The net spin moment per atom and mean nearest-neighbour distance of films that contain nickel

This table collects the net spin moment per atom and mean nearest-neighbour distance of 9 films that contain nickel. Each value was calculated in VASP with PBE.

```
crystal,crystal structure,film,net moment per atom (μB),mean nearest-neighbour distance (Å)
MnNiTe2(10-10),P-3m1,7.0 Å,0.87,2.63
MnFeNi2(100),I-4m2,7.1 Å,1.95,2.46
NiCu(11-20),R-3m,7.5 Å,0.20,2.43
FeCoNi(11-20),P3m1,10.0 Å,1.68,2.39
NiPd(10-10),R-3m,3.9 Å,0.57,2.49
MnNi(110),P4/mmm,10.2 Å,2.19,2.49
Fe2NiRu(110),P4/mmm,6.3 Å,1.84,2.47
CoNi3Pt2(100),C2/m,12.8 Å,0.78,2.54
Ni3Pd2(001),C2/m,16.4 Å,0.57,2.51
```

Among these crystals, MnNiTe2(10-10) has the largest mean nearest-neighbour distance, at 2.63 Å, and FeCoNi(11-20) the smallest, at 2.39 Å. Knowing the net spin moment per atom of a crystal in this table gives no clear indication of its mean nearest-neighbour distance.